### Calculation of minimum direct gap, mean nearest-neighbour distance and density for crystals that contain gallium

This table contains 15 crystals that contain gallium. Their minimum direct gap, mean nearest-neighbour distance and density were computed in GPAW with rSCAN.

```
crystal,minimum direct gap (eV),mean nearest-neighbour distance (Å),density (g/cm³)
Al2Ga2Sb2AsP (Pm),0.19,2.474,4.46
GaCuSe2 (I-42d),0.54,2.417,5.52
GaCuTe2 (I-42d),0.73,2.588,5.92
GaAs (wurtzite),0.92,2.457,5.24
Ga4As3P (Amm2),1.18,2.418,4.98
GaCuS2 (I-42d),1.18,2.298,4.37
GaAlAs2 (P3m1),1.19,2.457,4.47
Ga2AsP (P-4m2),1.52,2.403,4.70
AlGa2InP4 (Pm),1.66,2.387,3.87
AlGa2As2P (I-4m2),1.78,2.419,4.35
AlGaSe5 (I-4),2.06,2.456,4.62
GaN (zinc blende),2.15,1.965,5.95
GaN (NiAs type),2.21,2.130,7.20
AlGa2BN4 (Pm),2.95,1.749,4.95
GaAlN2 (R3m),3.23,1.905,4.68
```

The largest minimum direct gap in the table is found for GaAlN2 (3.23 eV), the smallest for Al2Ga2Sb2AsP (0.19 eV). A tendency is seen for the mean nearest-neighbour distance to fall as the minimum direct gap rises: a larger minimum direct gap mostly goes with a smaller mean nearest-neighbour distance. One exception is given by AlGaSe5, whose minimum direct gap (2.06 eV) is larger than that of GaCuS2 (1.18 eV) while its mean nearest-neighbour distance (2.456 Å) is larger than that of GaCuS2 (2.298 Å). A further exception is found for GaAlAs2 and GaCuSe2: the minimum direct gap of GaAlAs2 is larger (1.19 eV against 0.54 eV), yet its mean nearest-neighbour distance is larger (2.457 Å against 2.417 Å). The mean minimum direct gap is 2.63 eV for the 4 crystals that contain nitrogen and 1.18 eV for all others. When one element is replaced by heavier members of its group, the minimum direct gap varies without a consistent direction: GaCuS2 1.18 eV, GaCuSe2 0.54 eV, GaCuTe2 0.73 eV.